Results for arsenic-doped crystals: substitution energy, distance to the site's neighbours, change in volume per atom and density of states near the Fermi level

Calculated substitution energy, distance to the site's neighbours, change in volume per atom and density of states near the Fermi level for 13 arsenic-doped crystals are given in the table. The calculations used HSE06 as implemented in the unnamed code.

```
crystal   crystal structure                      defect  substitution energy (eV)  mean distance to neighbours (Å)  change in volume (%)  DOS within 0.4 eV of the Fermi level (states/eV per atom)
FeSi              CsCl type  As-doped, cell of 32 atoms                       2.7                             2.38                 1.747                                                       0.11
Pd2Si                 P-62m  As-doped, cell of 27 atoms                       0.6                             2.64                 0.909                                                       0.15
CoSi2              fluorite  As-doped, cell of 24 atoms                       2.1                             2.55                 4.153                                                       0.16
TaAl3                I4/mmm  As-doped, cell of 36 atoms                       1.4                             2.84                 0.127                                                       0.20
CdO               rock salt  As-doped, cell of 32 atoms                       4.9                             2.57                 4.570                                                       0.22
NiPdGe               P4/nmm  As-doped, cell of 24 atoms                       0.5                             2.50                 0.365                                                       0.23
Pt2Si3             P6_3/mmc  As-doped, cell of 40 atoms                       0.6                             2.67                 0.618                                                       0.24
Ba5Ga5Sn              P-6m2  As-doped, cell of 44 atoms                      −0.9                             3.41                −1.151                                                       0.24
Ti6SiGe2              P-62m  As-doped, cell of 54 atoms                      −0.8                             2.58                 0.067                                                       0.42
Ti2CuSb3              P-4m2  As-doped, cell of 24 atoms                      −0.3                             2.73                −1.446                                                       0.46
Hf3Si2               P4/mbm  As-doped, cell of 30 atoms                      −0.5                             2.76                 0.111                                                       0.49
Ru                      hcp  As-doped, cell of 36 atoms                       0.5                             2.69                 0.314                                                       0.63
Pd                      fcc  As-doped, cell of 27 atoms                      −1.9                             2.74                −0.058                                                       1.19
```

The density of states near the Fermi level and the substitution energy broadly move in opposite directions. Crystals with a higher density of states near the Fermi level mostly have a lower substitution energy. This does not hold for As-doped Ru and As-doped Ba5Ga5Sn. Although the density of states near the Fermi level of As-doped Ru is higher (0.63 states/eV per atom compared with 0.24 states/eV per atom), its substitution energy is higher (0.5 eV compared with −0.9 eV). As-doped CdO and As-doped Pd2Si do not follow the tendency either. For As-doped CdO the density of states near the Fermi level is higher (0.22 states/eV per atom, as opposed to 0.15 states/eV per atom for As-doped Pd2Si), whereas its substitution energy is higher, 4.9 eV compared with 0.6 eV. The highest density of states near the Fermi level in the table belongs to As-doped Pd (1.19 states/eV per atom), and the lowest to As-doped FeSi (0.11 states/eV per atom).

These are neutral defects. Their energies correspond to atoms being exchanged with the pure elements.